## Calculated minimum direct gaps for crystals that contain cadmium

The following table gives the minimum direct gaps of 15 crystals that contain cadmium. The values are results of LDA calculations carried out in Quantum ESPRESSO. Structural relaxation preceded these calculations and was done with PBE. Mean atomic masses were obtained from the formulae rather than computed.

```
crystal      structure  minimum direct gap (eV)  mean atomic mass (u)
Zn3Cd2TeSe4       Imm2                      0.2                  86.4
Zn2Cd2Te3Se        R3m                      0.2                 102.2
Cd2SeS             R3m                      0.3                  84.0
CdTe          wurtzite                      0.4                 120.0
Mg2Zn3CdO6        P3m1                      0.5                  37.8
Mg2Cd2Te3Se        R3m                      0.5                  91.9
ZnCdSeS           Pmm2                      0.6                  72.2
CdS           wurtzite                      0.8                  72.2
In2CdO4         spinel                      0.8                  58.0
ZnCd2S3           P3m1                      0.9                  64.4
Mg3CdO4           P3m1                      1.1                  31.2
MgCd2S3         P6_3mc                      1.3                  57.6
Mg3Zn4CdO8          Pm                      1.3                  35.9
Mg2ZnCdO4         P4mm                      1.7                  36.3
Li6CdCl8         Fm-3m                      3.8                  29.2
```

- Averaged over the 5 crystals that contain selenium, the minimum direct gap is 0.4 eV, against 1.3 eV for the others.
- On the whole, the mean atomic mass is lower where the minimum direct gap is larger.
- An exception is CdS: its minimum direct gap is larger than that of Mg2Zn3CdO6 (0.8 eV against 0.5 eV), yet its mean atomic mass is higher (72.2 u against 37.8 u).

The calculations cannot tell whether each of these crystals can be made, and a number of them are purely hypothetical.